The work function and density of states near the Fermi level of 12 films that contain aluminium appear in the table that follows. They come from calculations with PBE, carried out in CP2K. All geometries were taken from earlier relaxations with PBEsol.

```
crystal          crystal structure                     film  work function (eV)  DOS within 0.2 eV of the Fermi level (states/eV per atom)
ZnAl4Ag2Pd(010)               Amm2                    5.9 Å               4.284                                                      0.282
Al3Ni2Pt(010)                 Cmmm                   18.5 Å               4.897                                                      0.391
AlNi2As(010)                Pmc2_1                   16.7 Å               4.687                                                      0.444
Al3Co(111)              Cu3Au type                   10.9 Å               4.475                                                      0.482
Hf2Al3Cu(010)                   Cm                    8.6 Å               4.389                                                      0.516
Al2Cu2Ir(0001)                   –  10 Å, Ir at the surface               4.775                                                      0.586
Ti2AlCo4Ag(100)               Cmmm                   12.1 Å               4.129                                                      0.606
LaAl2Pd2(100)               P4/nmm                    4.4 Å               3.701                                                      0.665
AlCo(110)                CsCl type                    6.0 Å               4.906                                                      0.852
TaAlRu2(110)                P4/mmm                    4.4 Å               4.776                                                      0.905
Ti3Al2(11-20)                    –   7 Å, Al at the surface               4.396                                                      0.912
ScVAl2(110)                   Pmmm                    9.1 Å               4.002                                                      1.200
```

Knowing the work function of a crystal in this table tells us little about its density of states near the Fermi level. The work function hardly distinguishes Hf2Al3Cu(010) (4.389 eV) from Ti3Al2(11-20) (4.396 eV), yet their densities of states near the Fermi level differ markedly, at 0.516 states/eV per atom and 0.912 states/eV per atom.